# Comparing point defects in crystals that contain nickel by maximum atomic spin moment, change in volume per atom, density of states near the Fermi level and distance to the site's neighbours

For 9 point defects in crystals that contain nickel, the table gives the maximum atomic spin moment, change in volume per atom, density of states near the Fermi level and distance to the site's neighbours as calculated with PBEsol. The calculations were run in VASP.

| crystal | crystal structure | defect | max. spin moment of an atom (μB) | change in volume (%) | DOS within 0.4 eV of the Fermi level (states/eV per atom) | mean distance to neighbours (Å) |
|---|---|---|---|---|---|---|
| NiS | NiAs type | 8.33% Cr | 2.4 | 0.8 | 0.7 | 2.43 |
| NiSe | NiAs type | Fe-doped, cell of 32 atoms | 1.4 | −0.1 | 0.7 | 2.47 |
| MnAl4Ni3 | P4/mmm | 25% Ge | 2.0 | 1.2 | 0.5 | 2.49 |
| Ni7Ag | Fm-3m | 14.3% Co | 1.7 | 0.1 | 1.5 | 2.51 |
| Fe3Co2Ni3 | P-4m2 | 16.7% Zn | 2.6 | 1.5 | 0.9 | 2.51 |
| MnFeCo3Ni3 | P4mm | 8.33% Pd | 2.7 | 1.6 | 1.2 | 2.52 |
| Fe4CoNiPt2 | Cm | 25% Ag | 2.8 | 0.4 | 0.9 | 2.64 |
| Fe3CoNi2 | P3m1 | 25% Pt | 2.7 | 4.4 | 0.9 | 2.65 |
| Fe5Ni3Pt2 | P4/mmm | 20% Ru | 2.7 | 1.7 | 1.0 | 2.68 |

As a general tendency, the maximum atomic spin moment and the distance to the site's neighbours rise together: crystals whose maximum atomic spin moment is larger usually have a larger distance to the site's neighbours. Ni7Ag with 14.3% Co and NiS with 8.33% Cr are one counterexample. The maximum atomic spin moment of NiS with 8.33% Cr (2.4 μB) is larger than that of Ni7Ag with 14.3% Co (1.7 μB), but the distance to the site's neighbours of NiS with 8.33% Cr (2.43 Å) is smaller than that of Ni7Ag with 14.3% Co (2.51 Å). A further exception concerns Fe4CoNiPt2 with 25% Ag and Fe5Ni3Pt2 with 20% Ru. Fe4CoNiPt2 with 25% Ag has the larger maximum atomic spin moment of the two (2.8 μB against 2.7 μB), yet its distance to the site's neighbours of 2.64 Å is smaller than the 2.68 Å of Fe5Ni3Pt2 with 20% Ru. The distance to the site's neighbours ranges from 2.43 Å for NiS with 8.33% Cr to 2.68 Å for Fe5Ni3Pt2 with 20% Ru. The 5 crystals that contain iron have a mean distance to the site's neighbours of 2.60 Å, against 2.48 Å for the rest.